# Results for films with (100) faces: ionisation energy and surface energy relative to the bulk and H2

We calculate the ionisation energy and surface energy relative to the bulk and H2 of 17 films with (100) faces with PBEsol, using GPAW 26.7.0, and collect the results in the table below.

| crystal | crystal structure | film | ionisation energy (eV) | surface energy against bulk and H2 (J/m²) |
|---|---|---|---|---|
| Si2Ge3Sn(100) | Pmn2_1 | 4.0 Å, H-capped | 5.0 | 0.27 |
| SiGe(100) | I-4m2 | 3.9 Å, H-capped | 4.9 | 0.25 |
| Ge(100) | P4_32_12 | 11.9 Å, H-capped | 4.9 | 0.49 |
| SiGe5(100) | Imm2 | 4.0 Å, H-capped | 4.9 | 0.32 |
| GeSiC2(100) | P-4m2 | 7.9 Å, H-capped | 4.8 | -0.20 |
| Si5Ge(100) | Imm2 | 7.7 Å, H-capped | 4.7 | 0.21 |
| Si3Sn(100) | Pmn2_1 | 8.1 Å, H-capped | 4.7 | 0.20 |
| SiSn(100) | Pmm2 | 6.3 Å, H-capped | 4.7 | 0.26 |
| Si3GeSn2(100) | Imm2 | 6.1 Å, H-capped | 4.6 | 0.21 |
| Si2Sn(100) | Imma | 6.1 Å, H-capped | 4.6 | 0.18 |
| SiGe3(100) | P-4m2 | 5.9 Å, H-capped | 4.6 | 0.31 |
| Si3Ge(100) | Fmm2 | 11.7 Å, H-capped | 4.5 | 0.24 |
| GeSn(100) | Pmna | 8.6 Å, H-capped | 4.5 | 0.36 |
| Si5Sn(100) | I-4m2 | 7.9 Å, H-capped | 4.5 | 0.19 |
| Si3Ge2C(100) | I-4m2 | 3.7 Å, H-capped | 4.4 | -0.09 |
| SiGe3Sn2(100) | Imm2 | 8.3 Å, H-capped | 4.4 | 0.34 |
| SiGe2(100) | C2/m | 11.9 Å, H-capped | 4.4 | 0.28 |

Ge(100) has the highest surface energy relative to the bulk and H2 in the table (0.49 J/m²), and GeSiC2(100) has the lowest surface energy relative to the bulk and H2 (-0.20 J/m²). The surface energy relative to the bulk and H2 does not follow the ionisation energy in any clear way across these crystals.